### Crystals that contain vanadium: formation energy and volume per atom

The table below lists the formation energy and volume per atom of 12 crystals that contain vanadium. I calculated all values with r2SCAN in GPAW.

\begin{tabular}{lrrr}
\hline
crystal & structure & formation energy (eV/atom) & volume per atom (Å³) \\
\hline
ZrVF6 & Fm-3m & -3.665 & 16.9 \\
V3Pb & Pm-3n & 0.139 & 15.7 \\
V2O5 & I4/mmm & -2.196 & 15.3 \\
V10Si3Sn3 & P-62m & -0.168 & 15.0 \\
V2Mo2Si5Ge3 & Amm2 & -0.278 & 13.7 \\
TiVSi2 & Immm & -0.420 & 13.7 \\
NbV4Si3 & I4/mcm & -0.541 & 13.7 \\
TiV4Si3 & I4/mcm & -0.587 & 13.3 \\
VW3Si8 & Immm & -0.328 & 13.3 \\
VN & zinc blende & -0.974 & 10.8 \\
Ta3VC4 & Pm-3m & -0.660 & 10.7 \\
NbVC2 & Fd-3m & -0.592 & 10.1 \\
\hline
\end{tabular}

There is no obvious pattern connecting the volume per atom with the formation energy in this set. The largest volume per atom in the table belongs to ZrVF6, at 16.9 Å³, and the smallest to NbVC2, at 10.1 Å³.